### The Debye temperature and Poisson's ratio of crystals of space group C2 that contain phosphorus, as calculated

Listed below are 9 crystals of space group C2 that contain phosphorus with their Debye temperature and Poisson's ratio. All values were calculated with PET-OMat-S+D3(BJ) in UPET.

| crystal | elastic Debye temperature (K) | Poisson's ratio |
|---|---|---|
| TaNbP2 | 484 | 0.26 |
| AlGa2In2P5 | 364 | 0.28 |
| Ga2In3P5 | 332 | 0.28 |
| Hf3Si3P8 | 324 | 0.30 |
| Cd2Ge2AsP3 | 307 | 0.28 |
| Cd2Sn2AsP3 | 266 | 0.29 |
| In5As3P2 | 255 | 0.29 |
| Cd2AsP3 | 250 | 0.29 |
| Cd2As3P | 212 | 0.30 |

A tendency can be seen for the Poisson's ratio to be lower where the Debye temperature is higher. This does not hold for Hf3Si3P8 and In5As3P2. The Debye temperature of Hf3Si3P8 is higher (324 K against 255 K), but its Poisson's ratio is higher, at 0.30 against 0.29. Of all crystals listed, TaNbP2 has the highest Debye temperature, at 484 K, and Cd2As3P the lowest, at 212 K. For the 5 crystals that contain arsenic, the mean Debye temperature is 258 K. For the remaining ones, it is 376 K. Some of the crystals here exist only on paper, and calculations of this kind cannot show whether all of them can be made.